Listed here are the volume per atom, elastic constant C11 and minimum optical phonon frequency of 15 crystals of space group I4/mmm. Each value was computed with MACE-MPA-0 in MACE.

| crystal | volume per atom (Å³) | C11 (GPa) | min. optical phonon at Γ (cm⁻¹) |
|---|---|---|---|
| Co2Ir | 12.323 | 459 | 132 |
| TiTaGe | 17.310 | 170 | 108 |
| V2WC3 | 9.558 | 547 | 106 |
| Co4Pd | 11.910 | 328 | 101 |
| Al6Cu2Ru | 16.510 | 147 | 100 |
| Ti4NbN5 | 9.846 | 452 | 89 |
| KMn2As2 | 21.277 | 57 | 87 |
| FeCo2Pt2 | 13.220 | 316 | 65 |
| SrCaSb | 34.785 | 58 | 60 |
| Ag2HgO2 | 16.473 | 90 | 40 |
| GaPb2 | 27.636 | 52 | 28 |
| Nb2Se5 | 40.557 | 54 | -49 |
| Y2NiO4 | 12.146 | 315 | -65 |
| Ti3Mo2N5 | 9.754 | 472 | -106 |
| YIn2BN4 | 12.623 | 137 | -380 |

Most pairs of crystals follow one pattern. The one with the larger volume per atom has the lower elastic constant C11. This does not hold for Co2Ir and Co4Pd. Co2Ir has the larger volume per atom of the two, 12.323 Å³ against 11.910 Å³. Its elastic constant C11 of 459 GPa is higher than the 328 GPa of Co4Pd. At 40.557 Å³, the volume per atom of Nb2Se5 is the largest here. The volume per atom of V2WC3, 9.558 Å³, is the smallest. Read negative values in the phonon table as imaginary frequencies. Any imaginary frequency marks the structure as unstable in this form.